**Crystals of space group P312: lattice parameter c and Debye temperature**

Calculated with PBEsol in VASP, the lattice parameter c and Debye temperature of 15 crystals of space group P312 are summarized in the following table.

| crystal | c (Å) | elastic Debye temperature (K) |
|---|---|---|
| CaSnPbCl6 | 6.061 | 176.9 |
| CdSnPbCl6 | 5.970 | 172.3 |
| BaBiAsO6 | 5.726 | 333.0 |
| BaTaSbO6 | 5.691 | 331.6 |
| PbSbAsO6 | 5.410 | 380.8 |
| SrMnSeO6 | 5.386 | 493.1 |
| SrPtTeO6 | 5.373 | 363.2 |
| BaNaVF6 | 5.370 | 298.1 |
| SrMnSO6 | 5.323 | 560.7 |
| GaBiTeO6 | 4.990 | 425.3 |
| GaBiSeO6 | 4.959 | 453.5 |
| GaWBiO6 | 4.939 | 393.6 |
| GaBiSO6 | 4.898 | 487.7 |
| CdMoSiO6 | 4.788 | 467.6 |
| LiMgAlF6 | 4.392 | 638.9 |

Of all entries, LiMgAlF6 has the highest Debye temperature (638.9 K) and CdSnPbCl6 the lowest (172.3 K). There is a clear tendency for the Debye temperature to be lower in crystals whose lattice parameter c is larger.

For SrMnSeO6 and GaWBiO6, the trend does not hold: the lattice parameter c is 5.386 Å for SrMnSeO6 and 4.939 Å for GaWBiO6, whereas the Debye temperature is 493.1 K and 393.6 K, respectively, so the Debye temperature of SrMnSeO6 is higher. Of the crystals in the table, 3 contain lead. Their mean Debye temperature is 243.3 K, whereas that of the others is 437.2 K. Similar lattice parameters c do not guarantee similar Debye temperatures: BaNaVF6 and SrMnSO6 have lattice parameters c of 5.370 Å and 5.323 Å but Debye temperatures of 298.1 K and 560.7 K.